### Volume per atom and density of crystals that contain vanadium

Here we look at 11 crystals that contain vanadium. The table shows their volume per atom and density. We calculated these values with PBE, using the unnamed code. The average atomic mass is given for reference. It follows from the formula of each crystal.

```
crystal    structure  volume per atom (Å³)  mean atomic mass (u)  density (g/cm³)
NaVP          P4/mmm                  22.4                 34.97              2.6
LiV           P4/mmm                  14.1                 28.94              3.4
V3MoS8         P-6m2                  19.9                 42.10              3.5
VO2           rutile                   9.9                 27.65              4.6
VMoSe4         P-3m1                  22.5                 77.13              5.7
ZrV3      Cu3Au type                  16.2                 61.01              6.3
TaVN2           Pmmm                  17.1                 64.98              6.3
CsV3      Cu3Au type                  17.5                 71.43              6.8
V2Co     cubic Laves                  12.6                 53.61              7.0
VRhBr2      P6_3/mmc                  17.6                 78.41              7.4
VMo3      Cu3Au type                  15.5                 84.70              9.1
```

Let us start with the density. VMo3 has the highest density in the table, at 9.1 g/cm³. NaVP has the lowest, at 2.6 g/cm³. Now compare the mean atomic mass with the density. Crystals with a higher mean atomic mass mostly have a higher density as well. This is a tendency, not a strict rule.

The trend has exceptions, and VMoSe4 and V2Co are one example. VMoSe4 has a higher mean atomic mass than V2Co (77.13 u versus 53.61 u). Still, the density of VMoSe4 is lower (5.7 g/cm³ versus 7.0 g/cm³). Compare VMoSe4 with V2Co. The crystal VMoSe4 has heavier atoms. Yet VMoSe4 is less dense. This is because its atoms take up more room, at 22.5 Å³ compared with 12.6 Å³. Since density is mean atomic mass divided by volume per atom, this fully explains the result.